**Worked example: density, density of states near the Fermi level and mean nearest-neighbour distance of crystals that contain indium**

In the table that follows, each of 13 crystals that contain indium is listed with its density, density of states near the Fermi level and mean nearest-neighbour distance, as calculated in SIESTA with optB88-vdW.

```
crystal     structure  density (g/cm³)  DOS within 0.2 eV of the Fermi level (states/eV per atom)  mean nearest-neighbour distance (Å)
In5Sb4As          R3m              5.4                                                      0.055                                 2.82
In2Se3           R-3m              5.8                                                      0.098                                 2.77
In2NiSnO6       P-6m2              6.4                                                      0.138                                 2.04
Cs2InCuBr6     P4/mmm              4.8                                                      0.157                                 2.90
In4SbN3          P3m1              6.2                                                      0.207                                 2.29
AlInAsN          Pmm2              5.0                                                      0.242                                 2.18
In2Pd          I4/mmm              8.9                                                      0.247                                 2.93
In3Sb2N          P3m1              5.6                                                      0.290                                 2.55
In2SbN           P3m1              5.9                                                      0.349                                 2.40
In3Ag2Sn         C2/m              7.8                                                      0.449                                 3.09
In2Ni3Sn2        C2/m              8.2                                                      0.484                                 2.63
LaIn        CsCl type              6.8                                                      0.623                                 3.43
InNi2        P6_3/mmc              9.0                                                      0.725                                 2.54
```

Broadly speaking, the crystals with a higher density are also those with a higher density of states near the Fermi level, though the link is a tendency rather than a rule. One exception is In2NiSnO6 compared with In3Sb2N. Its density of 6.4 g/cm³ exceeds the 5.6 g/cm³ of In3Sb2N, while its density of states near the Fermi level of 0.138 states/eV per atom is lower than the 0.290 states/eV per atom of In3Sb2N. We find another departure from the pattern in In2Se3 and AlInAsN. With 5.8 g/cm³, the density of In2Se3 is higher than the 5.0 g/cm³ of AlInAsN, and yet the density of states near the Fermi level of In2Se3, 0.098 states/eV per atom, is lower than that of AlInAsN, 0.242 states/eV per atom. The crystals In2Pd and InNi2 have nearly the same density, 8.9 g/cm³ and 9.0 g/cm³, yet their density of states near the Fermi level differs clearly: 0.247 states/eV per atom against 0.725 states/eV per atom.